The table below lists 11 films that contain rhodium with their work function and density of states near the Fermi level. All values were calculated with LDA in SIESTA 5.4.2. All structures used here were first relaxed with PBEsol.

```
crystal         crystal structure                     film  work function (eV)  DOS within 0.2 eV of the Fermi level (states/eV per atom)
Al9Rh2(001)                P2_1/c                    8.6 Å               4.338                                                        0.4
In2Fe3Rh5(110)                  –  10 Å, In at the surface               4.466                                                        0.8
VRh8(100)                       –   8 Å, Rh at the surface               4.589                                                        1.2
RhIr3(010)                   C2/m                    8.1 Å               4.713                                                        1.3
VRh5Ir3(100)                    –   8 Å, Ir at the surface               4.824                                                        1.2
NiRhAs(100)                P4/nmm                    7.1 Å               4.835                                                        0.6
RhRu(100)                      C2                    9.1 Å               4.845                                                        1.3
Pd2RhIr(010)                 C2/m                    8.1 Å               4.913                                                        1.6
CoRh(100)                    C2/m                   16.6 Å               5.278                                                        1.5
NiPtRh(0001)                    –  13 Å, Rh at the surface               5.426                                                        1.6
Co3Rh2(0001)                    –  10 Å, Rh at the surface               5.557                                                        1.5
```

On the whole, a higher density of states near the Fermi level goes with a larger work function in this table. Expect some exceptions. An example that breaks the pattern: VRh8(100) (density of states near the Fermi level 1.2 states/eV per atom, work function 4.589 eV) and NiRhAs(100) (density of states near the Fermi level 0.6 states/eV per atom, work function 4.835 eV). Although the density of states near the Fermi level of VRh8(100) is higher, its work function is smaller. Another exception is Pd2RhIr(010): it has a higher density of states near the Fermi level than Co3Rh2(0001) (1.6 states/eV per atom versus 1.5 states/eV per atom), but its work function is smaller (4.913 eV versus 5.557 eV).